For each of 18 crystals that contain lithium, the table gives minimum optical phonon frequency, density and band gap. Values are results of PBEsol calculations carried out with the unnamed plane-wave code.

```
crystal             min. optical phonon at Γ (cm⁻¹)  density (g/cm³)  band gap (eV)
Ca2LiRuO6 (I4/m)                              −78.9              4.4            0.0
LiGa2Ge (Heusler)                              98.5              5.2            0.0
LiNb2O5 (Cmmm)                               −205.5              4.7            0.0
Li7Mg (P-6m2)                                  97.1              0.8            0.0
LiMg2P2 (I4/mmm)                             −118.4              2.0            0.0
LiSnP (P4/nmm)                                 24.7              4.0            0.0
LiIn2Ge (Heusler)                              84.1              6.0            0.0
Sr2LiPt (R3m)                                  71.6              5.0            0.0
LiFeP (P4/nmm)                                248.6              4.0            0.0
LiIn2BiSe2 (I-4m2)                             22.6              5.7            0.0
Na2LiCuSe2 (P-6m2)                             63.2              3.9            0.3
LiCuHBr (P3m1)                               −141.6              4.4            0.9
NaLiS2 (P6_3/mmc)                              24.1              2.1            1.2
Li2SnN2 (P-3m1)                               252.9              5.3            2.0
LiTa2AgO6 (R3)                                 65.4              8.3            2.3
Li2O (Pn-3m)                                  −81.9              1.4            2.7
LiNbO3 (C2/m)                                  66.7              4.1            3.7
Li2PNO2 (Cmc2_1)                              195.0              2.6            5.7
```

- At the upper end of the minimum optical phonon frequency range is Li2SnN2 with 252.9 cm⁻¹. At the lower end is LiNb2O5 with −205.5 cm⁻¹.
- In these data the minimum optical phonon frequency is not a useful indicator of the density.
- A similar minimum optical phonon frequency does not imply a similar density: LiGa2Ge and Li7Mg have minimum optical phonon frequencies of 98.5 cm⁻¹ and 97.1 cm⁻¹, but densities of 5.2 g/cm³ and 0.8 g/cm³.

Phonon frequencies are tabulated with imaginary values given a negative sign. Where a negative frequency appears, the structure is not stable in the form considered.